**Crystals that contain sulfur: computed minimum direct gaps**

Below you find the minimum direct gaps for 9 crystals that contain sulfur. The numbers are calculated values. We used HSE06 in PySCF. The geometry of each crystal was relaxed earlier, using PBE+D3(BJ). No calculation is behind the mean atomic mass. You can read it off the formula.

| crystal | structure | mean atomic mass (u) | minimum direct gap (eV) |
|---|---|---|---|
| Hf2SeS3 | P3m1 | 88.7 | 2.215 |
| MoTeS | P-3m1 | 85.2 | 1.847 |
| AlAuSeS | Pmm2 | 83.7 | 0.478 |
| WMoSe2S2 | P3m1 | 83.6 | 2.027 |
| SnSeS | P6_3mc | 76.6 | 1.552 |
| MoSeS | P-6m2 | 69.0 | 1.249 |
| Sb2S3 | R-3m | 67.9 | 0.569 |
| TiSnS4 | P-3m1 | 49.1 | 1.272 |
| GeS2 | P4_2/nmc | 45.6 | 2.183 |

The minimum direct gap spans a range from 0.478 eV for AlAuSeS to 2.215 eV for Hf2SeS3. Sort the crystals by the mean atomic mass, and the minimum direct gap shows no clear pattern. The mean atomic mass of MoTeS is 85.2 u, that of AlAuSeS is 83.7 u. These are close. Yet the minimum direct gap is 1.847 eV for MoTeS and 0.478 eV for AlAuSeS.